We report the mean nearest-neighbour distance and work function of 12 films that contain selenium. All values were computed with PBEsol in the unnamed code.

\begin{tabular}{lrrrr}
\hline
crystal & crystal structure & film & mean nearest-neighbour distance (Å) & work function (eV) \\
\hline
NaCrSe2(11-20) & R-3m & 5.6 Å & 2.5571 & 4.0 \\
Ti5Se3S2(11-20) & – & 8 Å, S at the surface & 2.4715 & 3.6 \\
IrSnSe(110) & P2\_1/c & 8.6 Å & 2.4661 & 5.1 \\
KNi2Se2(100) & I4/mmm & 5.8 Å & 2.4660 & 3.8 \\
RuTeSe(010) & Pmn2\_1 & 6.2 Å & 2.4310 & 4.7 \\
Pd4As4Se3S(110) & – & 9 Å, S at the surface & 2.3891 & 5.2 \\
Ge3Se5S(110) & – & 7 Å, S at the surface & 2.3843 & 4.9 \\
Cu2GeSe2S(010) & Imm2 & 11.5 Å & 2.2657 & 4.9 \\
La2Co2Se2O3(100) & I4/mmm & 4.0 Å & 2.2337 & 4.4 \\
Ti3Ir3Se2O10(100) & – & 10 Å, Se at the surface & 2.0156 & 5.8 \\
Ti3SeO5(110) & – & 10 Å, Se at the surface & 1.9798 & 5.5 \\
CsSeO4(001) & I4\_1/amd & 7.3 Å & 1.8869 & 7.3 \\
\hline
\end{tabular}

At 7.3 eV, CsSeO4(001) shows the largest work function of the set. Ti5Se3S2(11-20) shows the smallest, with 3.6 eV. Crystals with a larger mean nearest-neighbour distance tend to have a smaller work function. The trend is not strict. IrSnSe(110) and La2Co2Se2O3(100) run against this trend. IrSnSe(110) has the larger mean nearest-neighbour distance (2.4661 Å against 2.2337 Å). Yet its work function is larger (5.1 eV against 4.4 eV). Pd4As4Se3S(110) and Cu2GeSe2S(010) form one more exception. The larger mean nearest-neighbour distance belongs to Pd4As4Se3S(110) (2.3891 Å, compared with 2.2657 Å for Cu2GeSe2S(010)). The work function of Pd4As4Se3S(110), at 5.2 eV, is larger than the 4.9 eV found for Cu2GeSe2S(010). Ti5Se3S2(11-20) and IrSnSe(110) nearly match in mean nearest-neighbour distance (2.4715 Å against 2.4661 Å). In work function they differ clearly (3.6 eV against 5.1 eV). We separate the 4 crystals that contain oxygen from the rest. Their mean work function is 5.8 eV, against 4.5 eV for the others.